### Calculated band gap, ionisation energy and electron affinity for films that contain arsenic

Using MS2 in GPAW, we computed the band gap, ionisation energy and electron affinity of 14 films that contain arsenic. The table summarizes these results. The geometries come from an earlier relaxation with PBEsol.

\begin{tabular}{lrrrrr}
\hline
crystal & crystal structure & film & band gap (eV) & ionisation energy (eV) & electron affinity (eV) \\
\hline
Ga3As2N(11-20) & P3m1 & 5.6 Å & 0.781 & 5.22 & 4.4 \\
Ga2SbAs(110) & – & 8 Å, Sb at the surface & 0.549 & 4.56 & 4.0 \\
Ga3AsP2(100) & I-4m2 & 7.8 Å & 1.239 & 5.39 & 4.1 \\
GaAlAs2(11-20) & R3m & 8.0 Å & 1.259 & 5.42 & 4.2 \\
In3SbAs2(11-20) & P3m1 & 6.6 Å & 0.333 & 4.92 & 4.6 \\
Ga2AsP(110) & – & 8 Å, P at the surface & 1.294 & 5.43 & 4.1 \\
InAs(110) & zinc blende & 12.9 Å & 0.805 & 5.01 & 4.2 \\
In2SbAs(110) & – & 9 Å, Sb at the surface & 0.697 & 4.57 & 3.9 \\
AlGaAsP(010) & Pmc2\_1 & 6.8 Å & 1.444 & 5.41 & 4.0 \\
AlGa2As2N(100) & I-4m2 & 3.7 Å & 0.630 & 4.98 & 4.4 \\
AlGaInAs3(11-20) & P3m1 & 8.2 Å & 1.257 & 5.30 & 4.0 \\
K4ZnAsP(11-20) & R3m & 11.3 Å & 0.813 & 2.80 & 2.0 \\
GaAs(110) & zinc blende & 22.0 Å & 0.990 & 5.09 & 4.1 \\
GaIn3As2P2(010) & Cm & 8.3 Å & 1.355 & 5.28 & 3.9 \\
\hline
\end{tabular}

Among these crystals, the band gap is largest for AlGaAsP(010) (1.444 eV). It is smallest for In3SbAs2(11-20) (0.333 eV). A larger band gap usually goes with a higher ionisation energy in this set. Compare K4ZnAsP(11-20) with AlGa2As2N(100). The band gap is larger for K4ZnAsP(11-20) (0.813 eV against 0.630 eV). The ionisation energy is lower for K4ZnAsP(11-20) (2.80 eV against 4.98 eV).